Table of mean nearest-neighbour distance and Fermi velocity for crystals of three elements

Below are 12 crystals of three elements. For each one the mean nearest-neighbour distance and Fermi velocity were calculated with PBEsol, using VASP.

```json
[
  {"crystal": "TiVC (P3m1)", "mean nearest-neighbour distance (Å)": 2.0427, "mean Fermi velocity (×10⁵ m/s)": 2.174},
  {"crystal": "TaCrN2 (Pmm2)", "mean nearest-neighbour distance (Å)": 2.1113, "mean Fermi velocity (×10⁵ m/s)": 2.602},
  {"crystal": "CoNi2Mo (F-43m)", "mean nearest-neighbour distance (Å)": 2.4609, "mean Fermi velocity (×10⁵ m/s)": 1.931},
  {"crystal": "Fe2NiRu (R-3m)", "mean nearest-neighbour distance (Å)": 2.4964, "mean Fermi velocity (×10⁵ m/s)": 2.923},
  {"crystal": "CoNiSb2 (P4mm)", "mean nearest-neighbour distance (Å)": 2.5124, "mean Fermi velocity (×10⁵ m/s)": 3.239},
  {"crystal": "CuAsTe2 (P-4m2)", "mean nearest-neighbour distance (Å)": 2.6191, "mean Fermi velocity (×10⁵ m/s)": 4.077},
  {"crystal": "VAlRe2 (F-43m)", "mean nearest-neighbour distance (Å)": 2.6283, "mean Fermi velocity (×10⁵ m/s)": 3.745},
  {"crystal": "TaVRh2 (P4/mmm)", "mean nearest-neighbour distance (Å)": 2.6459, "mean Fermi velocity (×10⁵ m/s)": 3.930},
  {"crystal": "TiZnPd2 (Heusler)", "mean nearest-neighbour distance (Å)": 2.6575, "mean Fermi velocity (×10⁵ m/s)": 3.621},
  {"crystal": "Li2ScTa (Pmm2)", "mean nearest-neighbour distance (Å)": 2.7457, "mean Fermi velocity (×10⁵ m/s)": 3.163},
  {"crystal": "Li2CdPb (Heusler)", "mean nearest-neighbour distance (Å)": 2.9165, "mean Fermi velocity (×10⁵ m/s)": 10.598},
  {"crystal": "BaHgBi (P-6m2)", "mean nearest-neighbour distance (Å)": 3.2056, "mean Fermi velocity (×10⁵ m/s)": 3.657}
]
```

Crystals with a higher Fermi velocity mostly have a larger mean nearest-neighbour distance as well. Not every pair follows the trend. Take CuAsTe2 and Li2ScTa, with a Fermi velocity of 4.077 ×10⁵ m/s and 3.163 ×10⁵ m/s. The mean nearest-neighbour distance values are 2.6191 Å and 2.7457 Å. So the mean nearest-neighbour distance of CuAsTe2 is smaller, against the trend. Li2CdPb has the highest Fermi velocity in the table, 10.598 ×10⁵ m/s. The lowest Fermi velocity belongs to CoNi2Mo, with 1.931 ×10⁵ m/s.